### Lattice parameter a, density and minimum optical phonon frequency of crystals of space group Fm-3m

For 11 crystals of space group Fm-3m, the lattice parameter a, density and minimum optical phonon frequency were calculated with HSE06, using the unnamed plane-wave code. The results are given in the following table. Mean atomic masses follow from the formulas alone and are not part of the computed results.

| crystal | a (Å) | density (g/cm³) | min. optical phonon at Γ (cm⁻¹) | mean atomic mass (u) |
|---|---|---|---|---|
| Ba2TaBiO6 | 8.592 | 7.965 | −130 | 76.06 |
| TiPd7 | 7.803 | 11.082 | −68 | 99.10 |
| HfVF6 | 8.159 | 4.200 | 29 | 42.93 |
| Au7Sn | 8.352 | 17.076 | 35 | 187.19 |
| Mg2Sc6O | 9.104 | 2.943 | 57 | 37.15 |
| Mg2Sc6N | 9.137 | 2.894 | 66 | 36.93 |
| Ta3W | 6.527 | 17.356 | 146 | 181.67 |
| TiCu3 | 5.911 | 7.670 | 148 | 59.63 |
| WMo3 | 6.285 | 12.619 | 172 | 117.92 |
| V3W | 6.032 | 10.189 | 200 | 84.17 |
| VMo3 | 6.182 | 9.526 | 228 | 84.70 |

The largest lattice parameter a in the table is that of Mg2Sc6N, at 9.137 Å, and the smallest is that of TiCu3, at 5.911 Å. In general, the lattice parameter a is smaller where the minimum optical phonon frequency is higher. An exception is found in Mg2Sc6N and TiPd7: the minimum optical phonon frequency of Mg2Sc6N is higher (66 cm⁻¹ against −68 cm⁻¹), but its lattice parameter a of 9.137 Å is larger than the 7.803 Å of TiPd7. For the 3 entries that contain tungsten, the mean lattice parameter a comes to 6.281 Å. The rest of the table averages 7.905 Å. The phonon frequencies are listed below. Where a value is negative, the frequency is imaginary, which means the structure is not stable in this form.